## Defect formation energy and maximum shift of a host atom across a set of oxygen vacancies

For 11 oxygen vacancies, the table gives the defect formation energy and maximum shift of a host atom obtained from MACE-MPA-0 calculations in MACE.

| crystal | crystal structure | defect | defect formation energy (eV) | max. shift of a host atom (Å) |
|---|---|---|---|---|
| ZnCuO2 | P3m1 | O vacancy (site 1 of 6), cell of 47 atoms | 1.7 | 0.647 |
| SiGe2SnO8 | Immm | O vacancy (next to 1 Ge, 1 Si and 1 Sn), cell of 35 atoms | 4.6 | 0.499 |
| ZnHgO2 | P3m1 | O vacancy (1-fold site), cell of 35 atoms | 0.5 | 0.434 |
| ZnCd3O4 | P-43m | O vacancy, cell of 31 atoms | 2.7 | 0.415 |
| InCu7O4 | P2/m | O vacancy (3-fold site), cell of 23 atoms | 2.2 | 0.371 |
| MgZnO2 | Ima2 | O vacancy (next to 2 Mg and 2 Zn), cell of 31 atoms | 5.3 | 0.347 |
| TiAlO3 | R3c | O vacancy, cell of 39 atoms | 5.8 | 0.310 |
| CdO | Imm2 | O vacancy, −1% biaxial strain in the (110) plane, cell of 31 atoms | 2.5 | 0.291 |
| La5YO9 | R3 | O vacancy (site 5 of 5), cell of 29 atoms | 5.9 | 0.227 |
| Al4SnO8 | C2/m | O vacancy (next to 3 Al), cell of 25 atoms | 6.9 | 0.188 |
| Zr2HfTiO8 | C222 | O vacancy (next to 1 Hf and 2 Zr), cell of 35 atoms | 6.0 | 0.114 |

- The defect formation energy and the maximum shift of a host atom tend to move in opposite directions: crystals with a higher defect formation energy mostly show a smaller maximum shift of a host atom.
- Compare the O vacancy in SiGe2SnO8 and the O vacancy in InCu7O4. Although the defect formation energy of the O vacancy in SiGe2SnO8 is higher (4.6 eV against 2.2 eV), its maximum shift of a host atom (0.499 Å) is larger than the 0.371 Å of the O vacancy in InCu7O4.
- Another exception is the O vacancy in MgZnO2 compared with the O vacancy in CdO. Although the defect formation energy of the O vacancy in MgZnO2 is higher (5.3 eV versus 2.5 eV), its maximum shift of a host atom (0.347 Å) is larger than that of the O vacancy in CdO (0.291 Å).